The following table gives electron affinity and ionisation energy for 7 films with (11-20) faces. The values were obtained with PBEsol, as implemented in VASP.

```
crystal           crystal structure    film  electron affinity (eV)  ionisation energy (eV)
PdAs2O6(11-20)                P-31m   7.4 Å                   6.459                     6.5
CdZnS2(11-20)                  P3m1   7.9 Å                   3.978                     6.1
Cd2SeS(11-20)                  P3m1  10.5 Å                   4.353                     5.9
Mg3Te2S(11-20)                 P3m1   8.7 Å                   3.413                     5.8
AlIn2AsP2(11-20)               P3m1   8.2 Å                   4.068                     5.3
GeS(11-20)                      R3m  11.3 Å                   4.084                     4.8
GaAlN2(11-20)                  R-3m   5.9 Å                   4.620                     4.7
```

No clear link between the ionisation energy and the electron affinity is apparent in these data. Crystals that contain sulfur, 4 in this table, reach a mean electron affinity of 3.957 eV. The remaining crystals have a mean of 5.049 eV. The electron affinity ranges from 3.413 eV for Mg3Te2S(11-20) to 6.459 eV for PdAs2O6(11-20).